## Table of effective hole mass and density for crystals that contain tellurium

I ran HSE06 calculations in VASP 6.6.1 for 17 crystals that contain tellurium, and the table gives the effective hole mass and density that came out of them. I did not calculate the mean atomic mass. It comes directly from the chemical formula.

| crystal | structure | mean atomic mass (u) | hole mass (mₑ) | density (g/cm³) |
|---|---|---|---|---|
| Al2TeS2 | I4_1md | 49.14 | 1.727 | 3.2 |
| AlGa3Te2S4 | Cm | 61.96 | 1.666 | 3.9 |
| TaCuAg2Te4 | P-42m | 121.33 | 0.629 | 6.3 |
| Mg2AlCuTe4 | I-42m | 81.19 | 0.569 | 4.4 |
| Mg2ZnCdTe4 | Cm | 92.10 | 0.402 | 4.7 |
| ZnBeTe2 | Pmc2_1 | 82.40 | 0.346 | 5.4 |
| ZnTe | wurtzite | 96.49 | 0.289 | 5.5 |
| CdTe | wurtzite | 120.00 | 0.271 | 5.6 |
| Ag2HgSiTe3S | Cm | 107.41 | 0.257 | 6.0 |
| GePbTe2 | Pm | 133.76 | 0.238 | 6.8 |
| Ag2HgSiTe3Se | Cm | 113.27 | 0.236 | 6.2 |
| MgZn2Al3Sb3Te3 | Cm | 82.01 | 0.225 | 4.6 |
| MgBeHg2Te4 | P3m1 | 118.11 | 0.225 | 6.2 |
| ZnTe | P6_422 | 96.49 | 0.214 | 6.1 |
| Au2HgSiTe3S | Cm | 129.68 | 0.213 | 7.5 |
| GeTe | R3m | 100.11 | 0.170 | 6.1 |
| MgHg2Te3 | P3m1 | 134.71 | 0.121 | 6.4 |

- The largest effective hole mass in the table belongs to Al2TeS2, at 1.727 mₑ, and the smallest to MgHg2Te3, at 0.121 mₑ.
- On the whole, the effective hole mass is smaller where the density is higher, though not in every case.
- Compare TaCuAg2Te4 with MgZn2Al3Sb3Te3. Although TaCuAg2Te4 has the higher density, 6.3 g/cm³ against 4.6 g/cm³, its effective hole mass of 0.629 mₑ is larger than that of MgZn2Al3Sb3Te3, 0.225 mₑ.
- The mean effective hole mass is 1.047 mₑ for the 4 crystals that contain aluminium and 0.278 mₑ for all other crystals here.